Sheets that contain sulfur: density of states near the Fermi level and work function

Calculations with PBE+rVV10L in VASP 6.6.1 gave the density of states near the Fermi level and work function of 6 sheets that contain sulfur. The table below shows the results. Structure relaxation was done earlier, with PBE+D3(BJ).

| crystal | form | DOS within 0.2 eV of the Fermi level (states/eV per atom) | work function (eV) |
|---|---|---|---|
| NbSeS | 2 layers | 0.78 | 5.855 |
| TaS2 | turned 180°, S over S | 0.74 | 5.959 |
| VWS4 | 4 layers | 0.49 | 5.920 |
| NbWS4 | single layer | 0.46 | 5.898 |
| TaWS4 | single layer | 0.43 | 5.834 |
| Nb2CS2 | single layer | 0.28 | 5.535 |

Of the crystals in the table, TaS2 has the largest work function, at 5.959 eV. Nb2CS2 has the smallest, at 5.535 eV. The work function and the density of states near the Fermi level tend to rise together. A larger work function usually goes with a higher density of states near the Fermi level. VWS4 and NbSeS are an exception. VWS4 has the larger work function (5.920 eV against 5.855 eV). Yet its density of states near the Fermi level is lower, at 0.49 states/eV per atom against 0.78 states/eV per atom. Averaged over the 3 crystals that contain niobium, the work function is 5.763 eV. Averaged over the others, it is 5.904 eV.